**Calculated volume per atom and net spin moment per atom for crystals of space group P6_3mc that contain tin**

The workflow computed volume per atom and net spin moment per atom for 10 crystals of space group P6_3mc that contain tin. It used PBE+U as the method and VASP 6.6.1 as the program. The results are collected in the following table.

\begin{tabular}{lrr}
\hline
crystal & volume per atom (Å³) & net moment per atom (μB) \\
\hline
Ni3Cu2SnO8 & 10.88 & 0.1 \\
Mn3SnO8 & 11.53 & 0.8 \\
Na2Cr3SnO8 & 11.71 & 0.6 \\
Ba3Cr2SnO9 & 13.82 & 0.3 \\
Li4EuLu3Sn4 & 23.30 & 0.6 \\
Eu3Au8Sn4 & 23.73 & 1.4 \\
LiGdSn & 23.94 & 1.2 \\
Li4Eu4GaSn3 & 27.20 & 2.5 \\
LiEuSn & 27.80 & 2.4 \\
NaEuSn & 31.99 & 2.5 \\
\hline
\end{tabular}

- The volume per atom is largest for NaEuSn (31.99 Å³) and smallest for Ni3Cu2SnO8 (10.88 Å³).
- The net spin moment per atom and the volume per atom mostly rise together. Where the net spin moment per atom is larger, the volume per atom is usually larger too.
- Mn3SnO8 and Ba3Cr2SnO9 are an example of an exception. Although the net spin moment per atom of Mn3SnO8 is larger, at 0.8 μB against 0.3 μB, its volume per atom is smaller, at 11.53 Å³ against 13.82 Å³.
- The mean volume per atom is 11.98 Å³ for the 4 crystals that contain oxygen and 26.33 Å³ for all others.